The following table summarizes the Poisson's ratio, effective hole mass and refractive index of 11 crystals of space group R-3m that contain oxygen, as calculated with VASP at the PBEsol level.

```
crystal     Poisson's ratio  hole mass (mₑ)  long-wavelength refractive index
Sc3Zn2GaO8           0.3074           1.437                             2.123
MgZnO2               0.2871           1.063                             2.008
Mg3ZnO4              0.2424           1.103                             1.891
YOF                  0.2964           2.622                             1.865
NaScO2               0.2229           0.963                             1.965
KCu3O2               0.4470           3.286                             2.287
ZrHfO4               0.3075           0.703                             2.363
LaAgO2               0.3878           1.257                             2.219
Zn2Al3InO8           0.2855           1.764                             1.943
LaOF                 0.3048           2.155                             1.915
ScAuO2               0.3685           0.350                             2.762
```

Crystals with a higher refractive index tend to have a higher Poisson's ratio as well. Contrary to this tendency, NaScO2 has a higher refractive index than YOF (1.965 against 1.865), while its Poisson's ratio is lower (0.2229 against 0.2964). The trend is not followed by MgZnO2 and LaOF either. With 2.008, MgZnO2 has the higher refractive index of the two (compared with 1.915 for LaOF), but its Poisson's ratio of 0.2871 is lower than that of LaOF, 0.3048. Of all entries, KCu3O2 shows the highest Poisson's ratio (0.4470) and NaScO2 the lowest (0.2229).